**On the electron affinity and minimum direct gap of films that contain sulfur**

The table lists the electron affinity and minimum direct gap of 18 films that contain sulfur, calculated with PBE in Quantum ESPRESSO.

| crystal | crystal structure | film | electron affinity (eV) | minimum direct gap (eV) |
|---|---|---|---|---|
| Sr2SO(11-20) | R-3m | 4.0 Å | 1.94 | 2.4 |
| La4S5O(010) | Cm | 4.3 Å | 2.79 | 2.5 |
| NaYS2(11-20) | R-3m | 6.0 Å | 2.87 | 1.7 |
| Zn5Se2S3(11-20) | R3m | 3.9 Å | 3.27 | 2.8 |
| MgZn2CdS4(11-20) | P3m1 | 6.0 Å | 3.64 | 2.5 |
| CdZnS2(11-20) | P3m1 | 4.0 Å | 3.64 | 2.6 |
| ZnCd2Te2S(010) | Cm | 6.6 Å | 3.86 | 1.6 |
| KSClO3(001) | – | 7 Å, S at the surface | 3.88 | 2.2 |
| AgGaS2(110) | I-42d | 4.1 Å | 3.90 | 2.6 |
| MgSnPb4S6(110) | P2/m | 10.8 Å | 3.94 | 0.7 |
| Y4CdAs4S(11-20) | R3m | 4.5 Å | 3.98 | 0.9 |
| SnPbTeS(11-20) | R3m | 6.6 Å | 3.99 | 0.7 |
| Zn2Cd3Se3S2(010) | Cm | 6.2 Å | 4.09 | 1.7 |
| ZnCd2Se2S(010) | Cm | 6.3 Å | 4.10 | 1.7 |
| Cd5Se4S(11-20) | R3m | 8.7 Å | 4.40 | 1.4 |
| Cd7Se2S5(110) | – | 15 Å, Se at the surface | 4.50 | 1.2 |
| Zn2Hg2SeS3(11-20) | P3m1 | 8.2 Å | 4.55 | 1.3 |
| ZnHgSeS(11-20) | R3m | 8.3 Å | 4.60 | 1.1 |

- A larger minimum direct gap tended to go with a smaller electron affinity.
- One exception was AgGaS2(110): its minimum direct gap was larger than that of NaYS2(11-20) (2.6 eV against 1.7 eV), yet its electron affinity was larger (3.90 eV against 2.87 eV).
- The tendency also failed for Cd5Se4S(11-20) and MgSnPb4S6(110). Here Cd5Se4S(11-20) was the crystal with the larger minimum direct gap, 1.4 eV compared with 0.7 eV, and still its electron affinity was larger than that of MgSnPb4S6(110): 4.40 eV against 3.94 eV.